For 8 crystals of space group P-6m2, the mean nearest-neighbour distance and elastic constant C44 were determined by calculation. The method was PET-OMat-S and the code was UPET.

```
crystal,mean nearest-neighbour distance (Å),C44 (GPa)
ZrMn6Al3As3,2.56,82.2
InTlCo2Cu2,2.55,19.0
TaNb2P3,2.55,180.9
Y2MgTiS6,2.51,18.2
ScTiInC,2.43,52.5
TiNbInC,2.38,89.6
Cr2W3N5,2.12,26.6
Y2MnFeO6,2.02,90.4
```

TaNb2P3 shows the highest elastic constant C44 of the set (180.9 GPa). At the other end lies Y2MgTiS6, with 18.2 GPa. Comparison of the elastic constant C44 with the mean nearest-neighbour distance reveals no consistent trend across these crystals.